**Crystals of space group Pm: density and effective electron mass**

The values in the table come from PBEsol calculations in VASP 6.6.1 and give the density and effective electron mass of 10 crystals of space group Pm.

```json
[
  {"crystal": "Si7SnC8", "density (g/cm³)": 3.889, "electron mass (mₑ)": 0.34},
  {"crystal": "Mg2Cd2TeSeS2", "density (g/cm³)": 4.216, "electron mass (mₑ)": 0.17},
  {"crystal": "Al2GaInSe6", "density (g/cm³)": 4.567, "electron mass (mₑ)": 0.20},
  {"crystal": "ZnCd3SeS3", "density (g/cm³)": 4.966, "electron mass (mₑ)": 0.11},
  {"crystal": "ZrSi2GeSn2N8", "density (g/cm³)": 4.988, "electron mass (mₑ)": 0.29},
  {"crystal": "CaY2Te3Se", "density (g/cm³)": 5.137, "electron mass (mₑ)": 0.34},
  {"crystal": "KNa2TaNb2O9", "density (g/cm³)": 5.288, "electron mass (mₑ)": 0.43},
  {"crystal": "Y2GaBN4", "density (g/cm³)": 5.572, "electron mass (mₑ)": 0.99},
  {"crystal": "Ge3Sn3N8", "density (g/cm³)": 5.730, "electron mass (mₑ)": 0.16},
  {"crystal": "BaCaSn2O6", "density (g/cm³)": 6.185, "electron mass (mₑ)": 0.19}
]
```

In this table, the density does not follow the effective electron mass in any clear way. The density is highest for BaCaSn2O6, at 6.185 g/cm³, and lowest for Si7SnC8, at 3.889 g/cm³.